Table of energy above the bulk, layer spacing, minimum direct gap and mean nearest-neighbour distance for sheets that contain sulfur

This log entry collects the energy above the bulk, layer spacing, minimum direct gap and mean nearest-neighbour distance of 6 sheets that contain sulfur, calculated at the r2SCAN+D4 level in the unnamed plane-wave code.

| crystal | form | energy above the bulk (J/m²) | layer spacing (Å) | minimum direct gap (eV) | mean nearest-neighbour distance (Å) |
|---|---|---|---|---|---|
| Bi4SeS5 | 2 layers | 0.2 | 9.533 | 1.0 | 2.78 |
| In6Te2Se3S | 2 layers | 0.2 | 8.710 | 1.5 | 2.64 |
| In2SeS | 2 layers | 0.2 | 8.176 | 1.7 | 2.58 |
| GaInS2 | 2 layers | 0.2 | 8.054 | 1.9 | 2.43 |
| InS | 2 layers | 0.4 | 4.501 | 2.5 | 2.54 |
| Cu2SO4 | 3 layers | 0.6 | 3.633 | 1.9 | 1.59 |

As a rule, though with exceptions, the layer spacing is smaller in crystals whose minimum direct gap is larger. An exception is InS against Cu2SO4. Its minimum direct gap is larger (2.5 eV against 1.9 eV), yet its layer spacing is larger (4.501 Å against 3.633 Å).